**Ionisation energy, surface energy, electron affinity and minimum direct gap across films with (110) faces**

Below are PBEsol values of ionisation energy, surface energy, electron affinity and minimum direct gap for 20 films with (110) faces, obtained with VASP.

```
crystal,crystal structure,film,ionisation energy (eV),surface energy (J/m²),electron affinity (eV),minimum direct gap (eV)
Cs2NiF6(110),Fm-3m,6.2 Å,7.3,0.16,5.629,1.71
CdO(110),zinc blende,7.2 Å,5.8,0.81,5.189,0.63
HgS(110),zinc blende,10.4 Å,5.5,0.25,5.006,0.50
SiTe2(110),I-42d,20.0 Å,5.4,0.47,4.548,0.97
TiO2(110),C2/m,7.1 Å,7.4,0.65,4.545,2.93
SiO2(110),I-42d,7.1 Å,8.1,2.04,4.499,3.63
Hg2TeSe(110),Pmc2_1,7.8 Å,5.1,0.14,4.472,0.61
CdGeAs2(110),I-42d,8.4 Å,5.0,0.56,4.434,0.79
CuInS2(110),I-42d,7.8 Å,5.1,0.50,4.400,0.74
AlGaO3(110),C2/m,5.8 Å,7.1,1.24,4.094,3.14
PbTe(110),rock salt,9.2 Å,4.7,0.32,3.923,0.91
ZnSe(110),zinc blende,8.0 Å,5.7,0.40,3.796,1.90
TaNO(110),P2_1/c,10.5 Å,5.4,1.84,3.677,1.72
KNaLi2Te2(110),Pmma,7.0 Å,4.5,0.38,2.667,1.78
Ti2N2O(110),Cmc2_1,10.3 Å,4.7,1.21,2.594,2.25
Li2GeO3(110),Cmc2_1,9.5 Å,6.0,0.91,2.518,3.52
Na3BrCl2(110),I4/mmm,5.7 Å,6.7,0.15,1.911,4.80
RbBr(110),CsCl type,17.3 Å,5.3,0.17,1.545,3.71
NaF(110),rock salt,16.4 Å,6.2,0.66,1.226,5.00
SrF2(110),fluorite,10.2 Å,6.5,0.59,0.873,5.58
```

Extremes of electron affinity: Cs2NiF6(110) at 5.629 eV and SrF2(110) at 0.873 eV. A larger minimum direct gap tends to go with a smaller electron affinity. One departure: SiO2(110) exceeds TaNO(110) in minimum direct gap (3.63 eV against 1.72 eV), while its electron affinity of 4.499 eV is larger than the 3.677 eV of TaNO(110).